We calculated the defect formation energy and maximum atomic spin moment of 12 point defects in crystals that contain nitrogen with PBE, using VASP 6.6.1, and list them in the table.

```
crystal     crystal structure                                                                  defect  defect formation energy (eV)  max. spin moment of an atom (μB)
TaAlN2O                    Cc                                            Al vacancy, cell of 39 atoms                        10.447                               0.5
GaIn5N6                  P3m1                              In vacancy (site 2 of 5), cell of 35 atoms                         6.021                               0.5
Ga3AlN4                    Cm                              Ga vacancy (site 3 of 6), cell of 31 atoms                         6.887                               0.5
Al3Ga2InN6                 Cm                              Al vacancy (site 1 of 3), cell of 35 atoms                         9.027                               0.4
BN                   wurtzite                                        H interstitial, cell of 37 atoms                         5.259                               0.3
Si9Ge3N16                  P1                              N vacancy (site 5 of 16), cell of 27 atoms                         4.253                               0.2
GaAlN2                   P3m1                                       Ga interstitial, cell of 37 atoms                         8.982                               0.2
ScAlGa2N4               P-42m                                       Ga interstitial, cell of 33 atoms                         5.459                               0.1
YSc2Al2N5                C2/m                                        H interstitial, cell of 31 atoms                         2.314                               0.1
Y3InN4                   R-3m  In vacancy, +1.2% biaxial strain in the (0001) plane, cell of 31 atoms                         4.837                               0.1
Ca3BN3                 P4/mmm                               N vacancy (5-fold site), cell of 27 atoms                         3.970                               0.1
Al3PN2                   Imm2                                             N vacancy, cell of 29 atoms                         4.487                               0.1
```

Crystals with a larger maximum atomic spin moment tend to have a higher defect formation energy as well. The N vacancy in Si9Ge3N16 and the Ga interstitial in ScAlGa2N4 provide a counterexample. The maximum atomic spin moment of the N vacancy in Si9Ge3N16 is larger (0.2 μB against 0.1 μB), but the defect formation energy of the N vacancy in Si9Ge3N16 is lower (4.253 eV against 5.459 eV).

All defects considered here are neutral, with energies given for atoms exchanged with the pure elements.